Calculations with PBEsol in FLEUR give the density of states near the Fermi level and Fermi velocity of the 19 crystals of two elements shown in the table. All structures had been relaxed with PBE before these calculations were made. The mean atomic mass column is derived from the formula of each crystal, not calculated.

<table>
<tr><th>crystal</th><th>structure</th><th>DOS within 0.2 eV of the Fermi level (states/eV per atom)</th><th>mean atomic mass (u)</th><th>mean Fermi velocity (×10⁵ m/s)</th></tr>
<tr><td>ScSb</td><td>rock salt</td><td>0.186</td><td>83.4</td><td>6.572</td></tr>
<tr><td>NaIn</td><td>Fd-3m</td><td>0.264</td><td>68.9</td><td>7.361</td></tr>
<tr><td>HfN</td><td>rock salt</td><td>0.309</td><td>96.2</td><td>10.833</td></tr>
<tr><td>AlP</td><td>rock salt</td><td>0.341</td><td>29.0</td><td>6.576</td></tr>
<tr><td>Cu2Pt</td><td>Immm</td><td>0.431</td><td>107.4</td><td>6.237</td></tr>
<tr><td>SnSb</td><td>rock salt</td><td>0.482</td><td>120.2</td><td>13.019</td></tr>
<tr><td>SnBi</td><td>I-4m2</td><td>0.541</td><td>163.8</td><td>10.538</td></tr>
<tr><td>CdSb</td><td>rock salt</td><td>0.565</td><td>117.1</td><td>10.309</td></tr>
<tr><td>TiS</td><td>NiAs type</td><td>0.606</td><td>40.0</td><td>2.703</td></tr>
<tr><td>AlW</td><td>WC type</td><td>0.619</td><td>105.4</td><td>6.200</td></tr>
<tr><td>CrW</td><td>Cmmm</td><td>0.695</td><td>117.9</td><td>5.204</td></tr>
<tr><td>Cu2Ir</td><td>CdI2 type</td><td>0.700</td><td>106.4</td><td>4.289</td></tr>
<tr><td>YTe</td><td>NiAs type</td><td>0.731</td><td>108.3</td><td>3.959</td></tr>
<tr><td>AgRe</td><td>Cmmm</td><td>0.794</td><td>147.0</td><td>5.318</td></tr>
<tr><td>NbAg</td><td>CsCl type</td><td>0.887</td><td>100.4</td><td>3.481</td></tr>
<tr><td>Co3Rh</td><td>P-6m2</td><td>1.045</td><td>69.9</td><td>3.137</td></tr>
<tr><td>Co3Mo</td><td>P-6m2</td><td>1.082</td><td>68.2</td><td>3.074</td></tr>
<tr><td>CuPt3</td><td>Pmmm</td><td>1.396</td><td>162.2</td><td>2.646</td></tr>
<tr><td>MnNi</td><td>R-3m</td><td>1.735</td><td>56.8</td><td>2.652</td></tr>
</table>

At one end of the Fermi velocity range stands SnSb with 13.019 ×10⁵ m/s. At the other end stands CuPt3 with 2.646 ×10⁵ m/s. In general, the higher the density of states near the Fermi level, the lower the Fermi velocity, although the trend is not strict. An exception: SnSb has a higher density of states near the Fermi level than ScSb (0.482 states/eV per atom and 0.186 states/eV per atom), but the Fermi velocity of SnSb, 13.019 ×10⁵ m/s, is higher than that of ScSb, 6.572 ×10⁵ m/s. The 3 crystals that contain antimony have a mean Fermi velocity of 9.967 ×10⁵ m/s. The others have a mean of 5.263 ×10⁵ m/s.